The maximum shift of a host atom, density of states near the Fermi level and outward shift of the neighbours given here for 8 selenium vacancies are results of PBE+D3(BJ) calculations carried out with VASP.

| crystal | crystal structure | defect | max. shift of a host atom (Å) | DOS within 0.4 eV of the Fermi level (states/eV per atom) | mean outward shift of neighbours (Å) |
|---|---|---|---|---|---|
| TiPt3Se7S | Pm | Se vacancy (site 1 of 7), cell of 23 atoms | 0.06 | 0.3 | 0.012 |
| Pt3TeSe5 | P3m1 | Se vacancy (site 4 of 5), cell of 35 atoms | 0.24 | 0.3 | 0.038 |
| PtSe2 | CdI2 type | Se vacancy, cell of 26 atoms | 0.11 | 0.3 | 0.017 |
| Hf2TeSe3 | P3m1 | Se vacancy (site 3 of 3), cell of 23 atoms | 0.03 | 0.4 | 0.028 |
| HfTi4Se10 | P-3m1 | Se vacancy (site 2 of 5), cell of 44 atoms | 0.33 | 0.4 | 0.300 |
| TiSeS | P3m1 | Se vacancy, cell of 26 atoms | 0.27 | 0.4 | 0.266 |
| TaWSe2S2 | P3m1 | Se vacancy (next to 3 W), cell of 23 atoms | 0.07 | 0.4 | −0.059 |
| TiSe2 | CdI2 type | Se vacancy, cell of 26 atoms | 0.27 | 0.4 | 0.268 |

Where the outward shift of the neighbours is larger, the maximum shift of a host atom is usually larger too. An exception is the Se vacancy in Hf2TeSe3: its outward shift of the neighbours is larger than that of the Se vacancy in TaWSe2S2 (0.028 Å against −0.059 Å), yet its maximum shift of a host atom is smaller (0.03 Å against 0.07 Å).

Averaged over the 4 crystals that contain titanium, the maximum shift of a host atom is 0.23 Å. Over the other crystals it is 0.11 Å. The Se vacancy in HfTi4Se10 has the largest maximum shift of a host atom of the table, 0.33 Å, and the Se vacancy in Hf2TeSe3 the smallest, 0.03 Å.